The table below has 13 crystals that contain platinum in it. The columns are degree of spin polarisation near the Fermi level and density. None of it is measured. It all comes from PBE runs in the unnamed code.

```
crystal      structure  degree of spin polarisation (%)  density (g/cm³)
CoNi2Pt           C2/m                               72           12.539
Fe2CoPt           Immm                               70           11.839
FeNi6Pt         P4/mmm                               66           10.726
DyPtBi    half-Heusler                               92           12.082
FePt              R-3m                               54           14.758
Ni2PdPt           Pmmm                               66           13.035
Ni2Pt           I4/mmm                               71           13.677
CoAgPdPt          Pmmm                               70           12.888
MnNi2Pt           Pmm2                                3           12.006
TiPdPt2           P4mm                                1           14.538
Fe4Ni3Pt          Cmmm                               46           10.242
Ni3Pt       Cu3Au type                               70           12.624
VPt3        Cu3Au type                               74           17.552
```

In this set of crystals, the density and the degree of spin polarisation near the Fermi level don't show a clear connection. Here's a pair worth a look. Density: 11.839 g/cm³ for Fe2CoPt, 12.006 g/cm³ for MnNi2Pt. Close. Degree of spin polarisation near the Fermi level: 70 % and 3 %. Not close. Split the table. The 7 crystals that contain nickel have a mean density of 12.121 g/cm³. The others have 13.943 g/cm³.

Keep in mind that PBE tends to overestimate volumes a little. The densities are then a little too low.